The numbers below are calculated, not measured. They give volume per atom and density for 11 crystals of space group R-3m, from CHGNet 0.3.0 runs in the chgnet package. The mean atomic mass column comes straight from the formula, not from the calculations.

```
crystal     mean atomic mass (u)  volume per atom (Å³)  density (g/cm³)
HfTiO4                        48                 10.20              7.9
Sc3AlN4                       27                 10.72              4.2
Sc3GaN4                       33                 11.06              4.9
Zr3HfO8                       48                 11.26              7.1
Sc3InN4                       38                 11.88              5.3
GeC                           42                 12.79              5.5
NaInO2                        42                 12.88              5.5
NiPd                          83                 13.40             10.2
Sc2Hf2InN5                    63                 13.47              7.8
IrRu                         147                 14.24             17.1
AgRu                         104                 16.13             10.8
```

Volume per atom and mean atomic mass tend to go together. Where the volume per atom is larger, the mean atomic mass is usually higher too. HfTiO4 and Sc3InN4 are a counterexample. With 11.88 Å³ against 10.20 Å³, Sc3InN4 has the larger volume per atom. But its mean atomic mass is lower: 38 u, against 48 u for HfTiO4. For volume per atom, AgRu is at the top with 16.13 Å³. HfTiO4 is at the bottom with 10.20 Å³.